### Crystals that contain germanium: volume per atom, density and density of states at the Fermi level

The table below lists the calculated volume per atom, density and density of states at the Fermi level of 9 crystals that contain germanium, obtained with LDA in the unnamed plane-wave code.

```
crystal    structure  volume per atom (Å³)  density (g/cm³)  DOS at the Fermi level (states/eV per atom)
GeSn        wurtzite                 27.72              5.7                                        0.028
MoSiGe          I4mm                 13.79              7.9                                        0.095
WSiGe           I4mm                 13.87             11.4                                        0.117
GePb     zinc blende                 30.63              7.6                                        0.157
Si2GeC        P6_3mc                 14.72              4.0                                        0.207
Si2GeC          P3m1                 14.68              4.0                                        0.263
GeSn       NiAs type                 22.98              6.9                                        0.533
Ta2GeC          P3m1                 16.24             11.4                                        0.587
TaGe     zinc blende                 23.50              9.0                                        0.827
```

Within this table, density and density of states at the Fermi level show no clear relation.